# Maximum zone-centre phonon frequency without LO shift, longitudinal speed of sound and density across crystals of space group P-6m2

Using MACE-MPA-0 as implemented in MACE, we obtain the maximum zone-centre phonon frequency without LO shift, longitudinal speed of sound and density of 15 crystals of space group P-6m2, shown in the table. Calculations of this kind do not show whether all of these crystals can be made, and some of them exist only on paper.

```
crystal     max. phonon at Γ, no LO shift (cm⁻¹)  longitudinal speed of sound (km/s)  density (g/cm³)
NbCrMo2N4                                 583.43                               8.685             8.24
LiScO2                                    459.68                               7.523             2.96
RhRu3                                     228.34                               6.992            12.12
Nb2AsP                                    269.52                               6.706             7.40
Nb2W3C2N3                                 469.13                               6.099            12.78
LiInO2                                    592.53                               5.871             4.97
TaAlMoC                                   477.61                               5.775             9.48
Co2Cu                                     248.84                               5.443             8.89
Mn2CoCuGe2                                248.39                               4.910             7.91
AlNi3Bi                                   287.44                               4.410             8.74
GaNi3Bi                                   235.50                               4.005             9.57
In3Pd8Sn                                  183.93                               3.803            10.52
In3Pd8Bi                                  173.94                               3.617            10.95
InCuSn2                                   150.98                               3.007             7.06
TlAgTe                                    137.58                               2.292             7.64
```

With 8.685 km/s, NbCrMo2N4 tops the table in longitudinal speed of sound, and TlAgTe comes last with 2.292 km/s. Crystals with a higher longitudinal speed of sound tend to have a higher maximum zone-centre phonon frequency without LO shift as well, although the trend is not strict. The tendency does not hold for RhRu3 and AlNi3Bi. With a longitudinal speed of sound of 6.992 km/s, RhRu3 exceeds AlNi3Bi (4.410 km/s) in this respect, but its maximum zone-centre phonon frequency without LO shift of 228.34 cm⁻¹ is lower than that of AlNi3Bi, which is 287.44 cm⁻¹. Averaged over the 3 crystals that contain niobium, the longitudinal speed of sound is 7.163 km/s, compared with 4.804 km/s for the rest.